Calculated formation energy and lattice parameter a of crystals of space group F222

This table gives calculated values, not measured ones: the formation energy and lattice parameter a of 10 crystals of space group F222, obtained with PBE+U in VASP.

\begin{tabular}{lrr}
\hline
crystal & formation energy (eV/atom) & a (Å) \\
\hline
Li4V3Zn3O12 & -2.139 & 5.50 \\
Li4V3Co3O12 & -2.025 & 5.62 \\
Li4Sc3Mn3O12 & -2.704 & 5.74 \\
Li4Mn3In3O12 & -1.993 & 5.81 \\
Li4V3Mn3O12 & -2.270 & 5.83 \\
RbK2Co2O4 & -1.446 & 5.96 \\
Na4Cr3Fe3O12 & -1.736 & 5.98 \\
Mn3Cr3Ag4O12 & -1.417 & 6.07 \\
V3Mn3Tl4O12 & -1.542 & 6.51 \\
Mn5CdO8 & -1.958 & 8.30 \\
\hline
\end{tabular}

Li4Sc3Mn3O12 marks the lower end of the formation energy values with -2.704 eV/atom, and Mn3Cr3Ag4O12 the upper end with -1.417 eV/atom. The table shows a tendency for the lattice parameter a to increase along with the formation energy. Counter to this tendency, the lattice parameter a of RbK2Co2O4 (5.96 Å) is smaller than that of Mn5CdO8 (8.30 Å), even though the formation energy of RbK2Co2O4 is higher (-1.446 eV/atom vs -1.958 eV/atom). The comparison of Li4V3Zn3O12 with Li4Sc3Mn3O12 gives another counterexample. Although Li4V3Zn3O12 has the higher formation energy of the two (-2.139 eV/atom against -2.704 eV/atom), its lattice parameter a is smaller than that of Li4Sc3Mn3O12, at 5.50 Å against 5.74 Å. The 5 crystals that contain lithium have a mean formation energy of -2.226 eV/atom, the others a mean of -1.620 eV/atom.